Calculations with GPAW at the r2SCAN level have now been completed for 6 sheets that contain sulfur, and the table gives their work function, mean nearest-neighbour distance and band gap.

```
crystal     work function (eV)  mean nearest-neighbour distance (Å)  band gap (eV)
TiSnSe2S2                 6.21                                 2.52            0.0
TiNbMoS6                  6.17                                 2.42            0.0
TiSnSe3S                  6.13                                 2.54            0.0
FeS                       4.95                                 2.16            0.0
HfTaTeSeS2                4.88                                 2.57            0.0
ReWS4                     4.26                                 2.38            0.0
```

Ranked by mean nearest-neighbour distance, HfTaTeSeS2 stands at the top with 2.57 Å and FeS at the bottom with 2.16 Å. In this table, work function and mean nearest-neighbour distance show no clear relation to each other.